Calculated band gaps for crystals of space group R3m that contain selenium

The band gaps of 8 crystals of space group R3m that contain selenium were computed in the unnamed code at the r2SCAN level and are listed here. All calculations use structures previously relaxed with PBE. The mean atomic mass column is derived from each formula rather than computed.

```
crystal,band gap (eV),mean atomic mass (u)
In2Tl2CdAs4Se,0.000,112.95
Tl4CdAs4Se,0.000,130.86
MnZnSe2,0.809,69.56
NaLaSeO,2.573,64.22
ScTlTeSe,0.742,113.98
ErTlTeSe,0.000,144.55
MgMnSe2,1.542,59.30
Mg2Zn2Te3Se,1.778,80.14
```

In most pairs, the crystal with the larger band gap has the lower mean atomic mass. Compare NaLaSeO with MgMnSe2: the band gap is 2.573 eV against 1.542 eV, while the mean atomic mass is 64.22 u against 59.30 u, so NaLaSeO has the higher mean atomic mass despite the larger band gap. Split by whether they contain thallium, the crystals differ in mean band gap: 0.185 eV for those 4, 1.675 eV for the others.